This table holds calculated band gaps for 7 crystals that contain tin. The calculations used PBEsol+D3 and were run in GPAW. For the structures, I used the result of a relaxation with PBE done before these runs. Unlike the other columns, the mean atomic mass follows from the formula alone and needs no calculation.

| crystal | structure | mean atomic mass (u) | band gap (eV) |
|---|---|---|---|
| SiSnC2 | P3m1 | 42.7 | 1.042 |
| Zn2GeSnN4 | Pc | 47.3 | 0.647 |
| Ge2SnN4 | Cc | 45.7 | 0.566 |
| GeSnO4 | Pmn2_1 | 42.6 | 0.404 |
| GeSn2C | P3m1 | 80.5 | 0.000 |
| Sn3SbAs2 | Immm | 104.6 | 0.000 |
| Ge2Sn3C | I-4m2 | 85.6 | 0.000 |

Where the mean atomic mass is higher, the band gap is mostly smaller. An exception to this is Zn2GeSnN4. Its mean atomic mass (47.3 u) is higher than that of GeSnO4 (42.6 u), yet its band gap (0.647 eV) is larger than the 0.404 eV of GeSnO4. SiSnC2 and GeSnO4 have nearly the same mean atomic mass (42.7 u and 42.6 u) but clearly different values of the band gap (1.042 eV and 0.404 eV).